Maximum gap near the Fermi level, maximum atomic spin moment and substitution energy of point defects in crystals that contain silicon

Below are the maximum gap near the Fermi level, maximum atomic spin moment and substitution energy of 8 point defects in crystals that contain silicon. They come from PBEsol calculations in VASP.

| crystal | crystal structure | defect | max. gap near the Fermi level (eV) | max. spin moment of an atom (μB) | substitution energy (eV) |
|---|---|---|---|---|---|
| Si3GeO8 | Cmmm | N-doped, cell of 48 atoms | 3.207 | 0.524 | 4.6 |
| TiSi3O8 | Immm | As-doped, cell of 36 atoms | 0.577 | 0.365 | 9.7 |
| Al2SiO5 | Pnma | P-doped, cell of 32 atoms | 2.185 | 0.353 | 8.4 |
| Si3N4 | P6_3/m | C-doped, cell of 42 atoms | 2.775 | 0.348 | 3.8 |
| Si2N2O | Cmc2_1 | Cd-doped, cell of 40 atoms | 4.154 | 0.301 | 8.9 |
| SiGe2SnO8 | C2 | Bi-doped, cell of 24 atoms | 1.538 | 0.245 | 3.2 |
| Si2GeN4 | Cc | Bi-doped, cell of 28 atoms | 1.439 | 0.160 | 4.7 |
| Sc2Si2O7 | Fd-3m | Cd-doped, cell of 44 atoms | 3.709 | 0.078 | 8.1 |

The substitution energy ranges from 3.2 eV for Bi-doped SiGe2SnO8 to 9.7 eV for As-doped TiSi3O8. The substitution energy does not follow the maximum atomic spin moment in any clear way here. The defects are neutral, and their energies are given for exchange of atoms with the pure elements.